Data set: crystals of space group P4mm that contain molybdenum and their formation energy, density and bulk modulus

Each row of the table is one of 17 crystals of space group P4mm that contain molybdenum. The columns give formation energy, density and bulk modulus, calculated with PET-OMat-S and the program UPET.

```
crystal     formation energy (eV/atom)  density (g/cm³)  bulk modulus (GPa)
Hf2CrMoN4                       -1.084             10.8                 240
ZrHf2MoN4                       -1.423             10.9                 254
Cr2WMoN2                        -0.243             10.7                 309
ZnFeCuMo                         0.135              8.7                 156
NbRu2Mo                          0.055             10.3                 216
WMoSi2Ge2                       -0.185              9.2                 182
Ti5Al10Mo                       -0.387              4.0                 112
Hf2WMoN4                        -0.962             13.2                 289
TiAlWMo                         -0.193              9.3                 173
TaWMo2N2                        -0.451             13.1                 308
FeNiPtMo                        -0.111             12.5                 220
ScMnCoMo                        -0.055              7.4                 138
HfWMo2N2                        -0.625             12.8                 276
TiCo3Rh3Mo                      -0.298             10.1                 220
NbCr2MoN2                       -0.484              8.1                 291
AlRhRuMo                        -0.471              9.6                 226
MgFeCuMo                         0.283              6.9                 121
```

The bulk modulus ranges from 112 GPa for Ti5Al10Mo to 309 GPa for Cr2WMoN2. So Cr2WMoN2 has the highest value, and Ti5Al10Mo has the lowest. Compare any two crystals in the table. In most cases, the one with the higher bulk modulus also has the higher density. An example against the trend is NbCr2MoN2 compared with FeNiPtMo. With 291 GPa against 220 GPa, NbCr2MoN2 has the higher bulk modulus. Its density, however, is lower: 8.1 g/cm³ against 12.5 g/cm³. Split the table into two groups. The 7 crystals that contain nitrogen have a mean bulk modulus of 281 GPa. The others have a mean of 176 GPa. Two crystals can match in the bulk modulus and still differ in the density. For Hf2WMoN4 and NbCr2MoN2 the bulk moduli are 289 GPa and 291 GPa. The densities are 13.2 g/cm³ and 8.1 g/cm³. These results do not show which crystals can actually be made. Some of the crystals are known only from calculations.